Survey of substitution energy, distance to the site's neighbours and change in volume per atom in tin-doped crystals

Each row gives the calculated substitution energy, distance to the site's neighbours and change in volume per atom for one of 8 tin-doped crystals. The calculations used PBE, run in the unnamed plane-wave code.

```
crystal      crystal structure                                                               defect  substitution energy (eV)  mean distance to neighbours (Å)  change in volume (%)
MnIn2FeO6                P-6m2                                           Sn-doped, cell of 30 atoms                     0.292                           2.1323                   0.2
La4BiSb3                 Pm-3m                                           Sn-doped, cell of 32 atoms                     1.091                           3.2773                  −0.3
TiNb3N4                  P-6m2                                           Sn-doped, cell of 32 atoms                     5.665                           2.3463                   2.3
InB3Sb2P2                  R3m                                           Sn-doped, cell of 32 atoms                     0.664                           2.4583                   0.2
InCuO2                    R-3m                                           Sn-doped, cell of 28 atoms                     0.482                           2.1454                   1.0
Al2Ga2InSb5                R3m                                           Sn-doped, cell of 40 atoms                     0.728                           2.6702                  −0.1
GaInO3                    C2/m                                           Sn-doped, cell of 30 atoms                     1.827                           2.0123                   3.2
ZrSi2                     Cmcm  Sn-doped, +1.2% biaxial strain in the (001) plane, cell of 30 atoms                     0.615                           2.8316                   0.9
```

Where the change in volume per atom is larger, the distance to the site's neighbours is mostly smaller. Compare Sn-doped TiNb3N4 and Sn-doped MnIn2FeO6. The change in volume per atom is larger for Sn-doped TiNb3N4 (2.3 %) than for Sn-doped MnIn2FeO6 (0.2 %), while the distance to the site's neighbours is larger for Sn-doped TiNb3N4 (2.3463 Å) than for Sn-doped MnIn2FeO6 (2.1323 Å). At the two ends of the range in distance to the site's neighbours stand Sn-doped La4BiSb3, with 3.2773 Å, and Sn-doped GaInO3, with 2.0123 Å.